## Computed values of transverse speed of sound and lattice parameter a for crystals of space group P1 that contain sulfur

For each of 8 crystals of space group P1 that contain sulfur, we calculated the transverse speed of sound and lattice parameter a with Stillinger-Weber, using LAMMPS 22 Jul 2025, and the results are collected in the table below.

```
crystal        transverse speed of sound (km/s)   a (Å)
Cd12TeSeS10                                2.74  7.9950
Zn4Cd6TeSe3S6                              2.60  7.1071
Zn12Te10SeS                                2.11  7.3481
ZnCd4HgSe5S                                2.25  8.0568
Zn4Cd6Te3SeS6                              2.47  7.1882
Cd5Hg3Te6SeS                               1.72  6.3586
Zn2Cd3TeSeS3                               2.52  7.1513
Zn4Hg5Te6S3                                1.72  7.4289
```

The lattice parameter a and the transverse speed of sound seem to vary independently in this set of crystals, with no clear pattern linking them.